This table holds calculated change in volume per atom and distance to the site's neighbours for 9 calcium-doped crystals that contain oxygen. The calculations used PET-OMat-S and were run in UPET.

```
crystal,crystal structure,defect,change in volume (%),mean distance to neighbours (Å)
SrHfO3,I4/mcm,"Ca-doped, cell of 30 atoms",-0.9,2.70
Sr2TiReO6,Fm-3m,"Ca-doped, cell of 40 atoms",-0.5,2.78
SrTiO3,P4mm,"Ca-doped, cell of 30 atoms",-0.4,2.79
Gd2O3,Ia-3,"Ca-doped, cell of 40 atoms",0.0,2.40
Na2TaO3,C2/m,"Ca-doped, cell of 36 atoms",0.5,2.39
Y2Ge2O7,C2/m,"Ca-doped, cell of 33 atoms",0.7,2.43
RbYO2,R-3m,"Ca-doped, cell of 28 atoms",0.7,2.43
LiNbO3,R3c,"Ca-doped, cell of 40 atoms",3.5,2.31
IrO2,P4_2/mnm,"Ca-doped, cell of 24 atoms",3.7,2.19
```

- Ca-doped IrO2 has the largest change in volume per atom in the table, at 3.7 %. Ca-doped SrHfO3 has the smallest, at -0.9 %.
- The distance to the site's neighbours and the change in volume per atom tend to move in opposite directions in this table.
- Compare Ca-doped SrTiO3 with Ca-doped SrHfO3. The distance to the site's neighbours is 2.79 Å for Ca-doped SrTiO3 and 2.70 Å for Ca-doped SrHfO3. The change in volume per atom is -0.4 % for Ca-doped SrTiO3 and -0.9 % for Ca-doped SrHfO3, so Ca-doped SrTiO3 has the larger change in volume per atom despite its larger distance to the site's neighbours.
- Of the crystals listed, 3 contain strontium. Their mean change in volume per atom is -0.6 %, against 1.5 % for the others.